The table below covers 9 crystals that contain lithium and gives the minimum optical phonon frequency, effective electron mass, volume per atom and maximum zone-centre phonon frequency without LO shift of each. PBE calculations in VASP supply every value.

```
crystal        structure  min. optical phonon at Γ (cm⁻¹)  electron mass (mₑ)  volume per atom (Å³)  max. phonon at Γ, no LO shift (cm⁻¹)
LiAlS2               R3m                             91.3               0.273                  20.1                                 552.7
LiYTeO              P3m1                             76.5               0.896                  21.5                                 483.0
NaLiSe      half-Heusler                            186.3               0.262                  22.8                                 235.2
Na3LiBr4           P-43m                             44.4               0.413                  33.3                                 271.4
LiI            NiAs type                             53.4               0.299                  27.1                                 327.4
Li2AgF3         P6_3/mcm                             16.1               0.691                  11.2                                 488.7
Li2NbAsO6            R-3                             53.0               0.728                   9.9                                 820.2
LiTa2AgO6             R3                             68.3               1.015                  11.9                                 883.8
SrLi3AlTe4         P-43m                             46.1               0.316                  31.9                                 362.6
```

Na3LiBr4 has the largest volume per atom in the table, at 33.3 Å³, and Li2NbAsO6 has the smallest, at 9.9 Å³. Crystals with a higher maximum zone-centre phonon frequency without LO shift mostly have a smaller volume per atom. The tendency does not hold for SrLi3AlTe4 and NaLiSe. Although SrLi3AlTe4 has a higher maximum zone-centre phonon frequency without LO shift (362.6 cm⁻¹, against 235.2 cm⁻¹ for NaLiSe), its volume per atom of 31.9 Å³ is larger than the 22.8 Å³ of NaLiSe. Averaged over the 3 crystals that contain oxygen, the volume per atom comes to 14.4 Å³. The other crystals give a mean of 24.4 Å³. LiYTeO and Li2AgF3 have nearly the same maximum zone-centre phonon frequency without LO shift (483.0 cm⁻¹ and 488.7 cm⁻¹) but clearly different volumes per atom (21.5 Å³ and 11.2 Å³).